### Maximum shift of a host atom and outward shift of the neighbours of point defects in crystals that contain iron

Listed below are maximum shift of a host atom and outward shift of the neighbours of 12 point defects in crystals that contain iron. Every value was calculated with MACE-MPA-0 using MACE 0.3.16.

| crystal | crystal structure | defect | max. shift of a host atom (Å) | mean outward shift of neighbours (Å) |
|---|---|---|---|---|
| AlFe2BiO6 | R3 | Al-on-Fe antisite (site 1 of 2), cell of 40 atoms | 0.14 | -0.10 |
| Fe2Co2NiPt | P4mm | Co vacancy (13-fold site), cell of 23 atoms | 0.08 | -0.04 |
| ZrFe4P2 | P4_2/mnm | Fe-on-Zr antisite, cell of 28 atoms | 0.09 | -0.03 |
| FeNi | P4/mmm | Ni-on-Fe antisite, cell of 32 atoms | 0.02 | -0.01 |
| FeBiSO2 | P4mm | Fe-on-Bi antisite, cell of 30 atoms | 0.06 | -0.01 |
| Fe2As | P4/nmm | As-on-Fe antisite (9-fold site), cell of 24 atoms | 0.17 | 0.06 |
| TaFeSb | I-4m2 | Ta vacancy, −0.5% biaxial strain in the (001) plane, cell of 23 atoms | 0.12 | 0.09 |
| ZrFe2 | cubic Laves | Zr-on-Fe antisite, cell of 24 atoms | 0.10 | 0.09 |
| SrFe2P4O14 | P-1 | Fe vacancy (site 2 of 2), cell of 41 atoms | 0.37 | 0.12 |
| MnIn2FeO6 | P-6m2 | O vacancy (next to 3 Fe), cell of 29 atoms | 0.14 | 0.14 |
| FePS3 | – | P-on-Fe antisite, sheet, cell of 30 atoms | 0.18 | 0.16 |
| Na2FeO4 | Cmcm | O vacancy (4-fold site), cell of 27 atoms | 0.70 | 0.33 |

On the whole, the crystals with a larger outward shift of the neighbours are also those with a larger maximum shift of a host atom, with some exceptions. Against the trend, the maximum shift of a host atom of the Ni-on-Fe antisite in FeNi (0.02 Å) is smaller than that of the Al-on-Fe antisite in AlFe2BiO6 (0.14 Å), even though the outward shift of the neighbours of the Ni-on-Fe antisite in FeNi is larger, -0.01 Å against -0.10 Å. For the 5 crystals that contain oxygen, the mean maximum shift of a host atom comes to 0.28 Å. The other crystals give a mean of 0.11 Å. Of the crystals in the table, the O vacancy in Na2FeO4 has the largest maximum shift of a host atom, 0.70 Å, and the Ni-on-Fe antisite in FeNi the smallest maximum shift of a host atom, 0.02 Å.